Minimum optical phonon frequency, elastic constant C13 and elastic constant C33 of crystals of two elements

Below are minimum optical phonon frequency, elastic constant C13 and elastic constant C33 of 11 crystals of two elements. We calculated them with VASP at the r2SCAN+D3(BJ) level.

| crystal | structure | min. optical phonon at Γ (cm⁻¹) | C13 (GPa) | C33 (GPa) |
|---|---|---|---|---|
| PtSe2 | CdI2 type | 176 | 29.89 | 22.36 |
| Mg3P2 | P-3m1 | 164 | 32.94 | 116.42 |
| BiSb7 | R3m | 41 | 24.08 | 40.39 |
| InAs | wurtzite | 41 | 31.54 | 118.20 |
| HgCl | I4/mmm | 41 | 19.56 | 82.39 |
| HgBr | I4/mmm | 36 | 16.34 | 96.32 |
| HgI | I4/mmm | 31 | 11.72 | 111.00 |
| YI | P-3m1 | 27 | 8.85 | 37.91 |
| Sb4Se3 | R-3m | 27 | 25.60 | 31.81 |
| SnS2 | R-3m | 23 | 10.68 | 29.66 |
| WSe2 | P6_3/mmc | 23 | 11.09 | 53.28 |

In the series HgCl 41 cm⁻¹, HgBr 36 cm⁻¹, HgI 31 cm⁻¹, each heavier element gives a smaller value of minimum optical phonon frequency. Crystals with a higher minimum optical phonon frequency mostly have a higher elastic constant C13 as well. The tendency does not hold for HgBr compared with Sb4Se3. HgBr has the higher minimum optical phonon frequency, 36 cm⁻¹ against 27 cm⁻¹. Its elastic constant C13 of 16.34 GPa is still lower than the 25.60 GPa of Sb4Se3.